The following table contains mean nearest-neighbour distance, formation energy and density for 7 crystals that contain aluminium. The values were calculated with SevenNet at the SevenNet-0 level. No calculation is required for the mean atomic mass, which is determined by the formula.

<table>
<tr><th>crystal</th><th>structure</th><th>mean nearest-neighbour distance (Å)</th><th>formation energy (eV/atom)</th><th>mean atomic mass (u)</th><th>density (g/cm³)</th></tr>
<tr><td>ErMn2AlAs</td><td>I4mm</td><td>2.5442</td><td>-0.4918</td><td>76</td><td>7.62</td></tr>
<tr><td>Ti3Al5Co4</td><td>Pm</td><td>2.5309</td><td>-0.4741</td><td>43</td><td>5.26</td></tr>
<tr><td>AlIn2P3</td><td>P3m1</td><td>2.4743</td><td>-0.3369</td><td>58</td><td>3.96</td></tr>
<tr><td>AlNiCu</td><td>P3m1</td><td>2.4674</td><td>-0.2094</td><td>50</td><td>6.60</td></tr>
<tr><td>Cs2Al2SO3</td><td>R-3m</td><td>2.2569</td><td>-2.2419</td><td>50</td><td>3.95</td></tr>
<tr><td>Al4C3</td><td>R-3m</td><td>1.9777</td><td>-0.1522</td><td>21</td><td>2.92</td></tr>
<tr><td>TiAlO3</td><td>R3c</td><td>1.9170</td><td>-2.8700</td><td>25</td><td>4.16</td></tr>
</table>

The formation energy and the density do not appear to be related in any clear way here. The formation energy ranges from -2.8700 eV/atom for TiAlO3 to -0.1522 eV/atom for Al4C3.